For 8 films that contain rhodium, the table gives the mean nearest-neighbour distance, surface energy, maximum atomic spin moment and work function. The calculations used PBEsol as implemented in the unnamed plane-wave code.

| crystal | crystal structure | film | mean nearest-neighbour distance (Å) | surface energy (J/m²) | max. spin moment of an atom (μB) | work function (eV) |
|---|---|---|---|---|---|---|
| MnRhSb(110) | half-Heusler | 4.2 Å | 2.470 | 1.4 | 3.77 | 4.45 |
| TiMnRhGe(110) | F-43m | 6.3 Å | 2.503 | 2.1 | 2.86 | 4.52 |
| Co2RhRu2(11-20) | R3m | 5.2 Å | 2.433 | 2.9 | 1.71 | 4.64 |
| Co3Rh(311) | Cu3Au type | 6.5 Å | 2.392 | 2.8 | 1.95 | 4.69 |
| Co2Rh(10-10) | P-3m1 | 6.7 Å | 2.437 | 2.5 | 1.89 | 4.97 |
| K2RhF6(10-10) | P-3m1 | 4.9 Å | 2.090 | 0.2 | 0.53 | 5.04 |
| CoPt2Rh(010) | C2/m | 8.1 Å | 2.550 | 2.5 | 2.07 | 5.05 |
| CoRh(100) | C2/m | 8.3 Å | 2.469 | 2.4 | 1.92 | 5.19 |

Crystals with a larger maximum atomic spin moment mostly have a larger mean nearest-neighbour distance as well. For MnRhSb(110) and CoPt2Rh(010) the order is not as expected. MnRhSb(110) has a larger maximum atomic spin moment (3.77 μB against 2.07 μB) and a smaller mean nearest-neighbour distance (2.470 Å against 2.550 Å). Co3Rh(311) and Co2Rh(10-10) are also an exception. Co3Rh(311) has the larger maximum atomic spin moment (1.95 μB against 1.89 μB), yet its mean nearest-neighbour distance is smaller (2.392 Å against 2.437 Å). The maximum atomic spin moment ranges from 0.53 μB for K2RhF6(10-10) to 3.77 μB for MnRhSb(110).